Calculated values of mean nearest-neighbour distance and density of states near the Fermi level for 11 films with (100) faces are collected in the table. The calculations used PBE in VASP.

```
crystal       crystal structure                     film  mean nearest-neighbour distance (Å)  DOS within 0.2 eV of the Fermi level (states/eV per atom)
GaSb(100)                 I-4m2                    8.3 Å                                2.847                                                       0.38
TiWO4(100)                 Cmmm                    6.7 Å                                1.894                                                       0.42
WMoSi4(100)                C2/m                   12.2 Å                                2.578                                                       0.46
W3SbP2(100)                   –   9 Å, Sb at the surface                                2.530                                                       0.62
LiFeAs(100)              P4/nmm                    7.6 Å                                2.411                                                       0.63
HfTiC(100)                 Cmmm                   14.1 Å                                2.165                                                       0.71
TiAl3(100)                    –  10 Å, Al at the surface                                2.722                                                       0.72
IrSi(100)                  Pnma                    5.6 Å                                2.362                                                       0.84
BaNi2P2(100)             I4/mmm                    7.9 Å                                2.424                                                       0.84
TiNi(100)                     –   8 Å, Ti at the surface                                2.482                                                       1.02
FeNi(100)                  C2/m                    8.2 Å                                2.454                                                       1.09
```

At the top of the range, FeNi(100) reaches a density of states near the Fermi level of 1.09 states/eV per atom. At the bottom stands GaSb(100) with 0.38 states/eV per atom. Comparing the mean nearest-neighbour distance with the density of states near the Fermi level row by row gives no clear pattern. A mean density of states near the Fermi level of 0.98 states/eV per atom belongs to the 3 crystals that contain nickel. For the remaining crystals it is 0.60 states/eV per atom.